The table below covers 11 films that contain fluorine. The mean nearest-neighbour distance, ionisation energy and band gap in it were calculated with LDA, using GPAW 26.7.0.

```
crystal         crystal structure                     film  mean nearest-neighbour distance (Å)  ionisation energy (eV)  band gap (eV)
RbF(001)                        –  11 Å, Rb at the surface                                2.697                     6.1            5.1
BaCuTeF(100)               P4/nmm                    8.6 Å                                2.532                     3.5            1.3
RbGaF4(100)                 I-4m2                   14.8 Å                                1.962                     8.8            4.6
Cs2ZrF6(10-10)              P-3m1                   16.1 Å                                2.198                     7.6            6.9
NaF(001)                rock salt                    6.8 Å                                2.253                     7.2            5.9
RbKF2(001)                      –   11 Å, K at the surface                                2.598                     6.5            5.4
NaYF4(11-20)                 R-3m                    7.7 Å                                2.158                     7.7            6.2
SrF2(110)                fluorite                    6.0 Å                                2.398                     6.6            5.5
Sr2CaF6(11-20)              P-3m1                    5.9 Å                                2.322                     6.6            5.5
MgZnF4(100)                  Cmmm                    9.7 Å                                1.938                     9.0            4.2
CdF2(110)                fluorite                    9.4 Å                                2.252                     7.6            2.8
```

Among these crystals, RbF(001) has the largest mean nearest-neighbour distance, 2.697 Å, while MgZnF4(100) has the smallest, 1.938 Å. A crystal with a higher ionisation energy here usually has a smaller mean nearest-neighbour distance, though it isn't a strict rule. Not every crystal fits, though. RbF(001) has an ionisation energy of 6.1 eV against 3.5 eV for BaCuTeF(100), but its mean nearest-neighbour distance, at 2.697 Å, is larger than the 2.532 Å of BaCuTeF(100).